This record gives calculated maximum zone-centre phonon frequency without LO shift and volume per atom for 11 crystals of space group Cmmm. The calculations were run in the unnamed plane-wave code with PBE.

```
crystal      max. phonon at Γ, no LO shift (cm⁻¹)  volume per atom (Å³)
TiTa                                          171                 17.70
NbW                                           225                 16.95
Nb2Se5                                        232                 29.93
AlCu2Ag                                       258                 14.20
La2AlGa3Ni2                                   324                 20.11
VWS4                                          439                 18.14
Ti6CN5                                        628                  9.67
Ba2SrSn3O9                                    716                 14.32
Ti2Sn3O10                                     729                 11.81
NaLaZr2O6                                     749                 13.86
Zr2TiSiO8                                     787                 11.16
```

Of all entries, Nb2Se5 had the largest volume per atom (29.93 Å³) and Ti6CN5 the smallest (9.67 Å³). A larger volume per atom mostly went together with a lower maximum zone-centre phonon frequency without LO shift. Against the tendency, La2AlGa3Ni2 shows a larger volume per atom than NbW (20.11 Å³ vs. 16.95 Å³), while its maximum zone-centre phonon frequency without LO shift is higher (324 cm⁻¹ vs. 225 cm⁻¹). AlCu2Ag and Ba2SrSn3O9 had nearly the same volume per atom (14.20 Å³ and 14.32 Å³) but clearly different maximum zone-centre phonon frequency without LO shift: 258 cm⁻¹ against 716 cm⁻¹. Averaged over the 4 crystals that contain titanium, the volume per atom was 12.59 Å³. For the rest it was 18.22 Å³.